# Calculated density, formation energy and volume per atom of crystals of space group P3m1 that contain selenium

This table summarises the density, formation energy and volume per atom of 12 crystals of space group P3m1 that contain selenium. Each value comes from a PBE+D3(BJ) calculation run in VASP 6.6.1.

```
crystal      density (g/cm³)  formation energy (eV/atom)  volume per atom (Å³)
Bi7AsSe4                8.81                     −0.1629                29.122
TiSn4Se2S8              4.65                     −0.6369                22.308
AgBiSe2                 6.40                     −0.0693                30.792
Mo4Se5S3                6.45                     −0.7916                18.774
TiMoTeSe3               6.60                     −0.7255                21.317
GeSeS                   4.89                     −0.2282                20.796
Nb2Re2Se5S3             7.49                     −0.5769                19.398
TiSn2Se3S3              5.04                     −0.6784                22.649
Ga3In5Se6S2             5.12                     −0.5181                26.783
SiSnSe3S                5.14                     −0.3439                22.379
TaVSe2S2                6.59                     −0.8993                19.064
GaIn2SeS3               4.57                     −0.5352                24.651
```

There is a broad tendency for a higher formation energy to go with a larger volume per atom. Compare GeSeS with TiSn2Se3S3: the former has the higher formation energy, at −0.2282 eV/atom against −0.6784 eV/atom, but its volume per atom of 20.796 Å³ is smaller than the 22.649 Å³ of TiSn2Se3S3.

Nb2Re2Se5S3 and TiMoTeSe3 provide a further counter-example. The formation energy is higher for Nb2Re2Se5S3 than for TiMoTeSe3, at −0.5769 eV/atom and −0.7255 eV/atom respectively, whereas the volume per atom of Nb2Re2Se5S3 (19.398 Å³) is smaller than that of TiMoTeSe3 (21.317 Å³). For the 9 entries that contain sulfur, the mean formation energy comes to −0.5787 eV/atom. For all other entries it is −0.3192 eV/atom.